Calculated values: maximum gap near the Fermi level and distance to the site's neighbours of point defects in crystals that contain lead

Calculation setup: PBE, code VASP 6.6.1. The table gives maximum gap near the Fermi level and distance to the site's neighbours for 8 point defects in crystals that contain lead.

\begin{tabular}{lrrrr}
\hline
crystal & crystal structure & defect & max. gap near the Fermi level (eV) & mean distance to neighbours (Å) \\
\hline
PbTiO3 & P4mm & 16.7\% Ta & 2.091 & 1.86 \\
Ag2PbO2 & C2/c & 12.5\% Zn & 1.378 & 1.88 \\
Cs2PbCl6 & Fm-3m & Ga-doped, cell of 36 atoms & 2.393 & 2.39 \\
SrTi2PbO6 & I4mm & Ga-doped, cell of 40 atoms & 1.178 & 2.57 \\
Ca3PbF8 & Pm-3m & Cl-doped, cell of 24 atoms & 4.940 & 2.85 \\
Pb6SeS5 & P-3m1 & 16.7\% Cu & 0.693 & 2.87 \\
EuPbS2 & R-3m & 25\% Li & 0.680 & 2.96 \\
SnPb4S5 & R-3m & 6.67\% Br & 0.280 & 3.21 \\
\hline
\end{tabular}

In most cases, the crystal with the larger maximum gap near the Fermi level has the smaller distance to the site's neighbours. Cl-doped Ca3PbF8 and Ag2PbO2 with 12.5% Zn do not fit the tendency. The maximum gap near the Fermi level of Cl-doped Ca3PbF8 is larger (4.940 eV against 1.378 eV), while its distance to the site's neighbours is larger (2.85 Å against 1.88 Å). The maximum gap near the Fermi level of Cl-doped Ca3PbF8 is the largest in the set (4.940 eV), and that of SnPb4S5 with 6.67% Br is the smallest (0.280 eV). 3 of the crystals contain sulfur. Their mean maximum gap near the Fermi level is 0.551 eV, compared with 2.396 eV for the rest.